We calculate the formation energy and mean nearest-neighbour distance of 12 crystals of three elements with SevenNet-l3i5 in SevenNet 0.13.0 and collect the values in the table below. Unlike the other columns, the mean atomic mass follows directly from the formula.

```
crystal    structure  formation energy (eV/atom)  mean atomic mass (u)  mean nearest-neighbour distance (Å)
Hf3Ti5N8       P-4m2                     -1.7569                  55.4                               2.1599
AlBiO3      P6_3/mmc                     -1.9406                  56.8                               1.9799
CoRu3Mo2          Cm                      0.0226                  92.3                               2.6053
PrGa3Pt        I-4m2                     -0.7317                 109.0                               2.6834
Zr5CuSn3    P6_3/mcm                     -0.5418                  97.3                               2.8567
La4B2N5         C2/m                     -1.3899                  58.8                               1.9517
PdIrGe        P4/nmm                     -0.2697                 123.8                               2.4762
NiPtW2          Pmmm                     -0.0940                 155.4                               2.6607
Si3Ge5Sn2        R3m                      0.0508                  68.5                               2.4824
Ti4CN          I-4m2                     -0.9890                  36.2                               2.0778
Pd2NCl          P4_2                      0.4018                  65.6                               2.0572
In3As2N         Imm2                     -0.0225                  84.7                               2.3598
```

- Of all entries, Zr5CuSn3 reaches the largest mean nearest-neighbour distance (2.8567 Å), while La4B2N5 stays at the smallest (1.9517 Å).
- In most pairs of crystals, the one with the larger mean nearest-neighbour distance also has the higher mean atomic mass.
- Compare Ti4CN with La4B2N5: Ti4CN has the larger mean nearest-neighbour distance (2.0778 Å versus 1.9517 Å) but the lower mean atomic mass (36.2 u versus 58.8 u).
- Hf3Ti5N8 and Pd2NCl form one more exception. Hf3Ti5N8 has the larger mean nearest-neighbour distance, 2.1599 Å against 2.0572 Å, but the mean atomic mass of Hf3Ti5N8, at 55.4 u, is lower than the 65.6 u we find for Pd2NCl.
- The mean nearest-neighbour distance barely separates PdIrGe (2.4762 Å) from Si3Ge5Sn2 (2.4824 Å), while the mean atomic mass does: 123.8 u against 68.5 u.